# Distance to the site's neighbours, change in volume per atom and maximum gap near the Fermi level across point defects in crystals that contain germanium

What follows are the calculated distance to the site's neighbours, change in volume per atom and maximum gap near the Fermi level of 9 point defects in crystals that contain germanium. The method was r2SCAN, and the program was the unnamed code.

| crystal | crystal structure | defect | mean distance to neighbours (Å) | change in volume (%) | max. gap near the Fermi level (eV) |
|---|---|---|---|---|---|
| Ca3GeO | Imma | Bi-doped, cell of 30 atoms | 3.4089 | 1.20 | 0.38 |
| SiGe | P2_1 | Sb-doped, cell of 32 atoms | 2.6106 | 1.68 | 0.66 |
| Si5Ge7 | C2 | 10% Ga | 2.4135 | 0.64 | 0.66 |
| CdGeP2 | I-42d | 6.25% Si | 2.4904 | 0.56 | 0.75 |
| LiGe2N3 | Cmc2_1 | Sb-doped, cell of 36 atoms | 2.0772 | 2.73 | 2.00 |
| GeO2 | P3_121 | 16.7% Se | 2.3049 | 21.93 | 2.32 |
| Sr2GeO4 | Ama2 | La-doped, cell of 28 atoms | 2.2679 | 0.11 | 2.42 |
| SiGe3O8 | C2/m | Sb-doped, cell of 48 atoms | 1.9937 | 4.27 | 2.46 |
| SiGeO4 | C2 | 12.5% Al | 1.7316 | 1.64 | 4.43 |

As a rule, the distance to the site's neighbours is smaller where the maximum gap near the Fermi level is larger. Compare CdGeP2 with 6.25% Si with Si5Ge7 with 10% Ga. The maximum gap near the Fermi level is 0.75 eV for CdGeP2 with 6.25% Si and 0.66 eV for Si5Ge7 with 10% Ga. The distance to the site's neighbours is 2.4904 Å for CdGeP2 with 6.25% Si and 2.4135 Å for Si5Ge7 with 10% Ga. So CdGeP2 with 6.25% Si has the larger maximum gap near the Fermi level but the larger distance to the site's neighbours.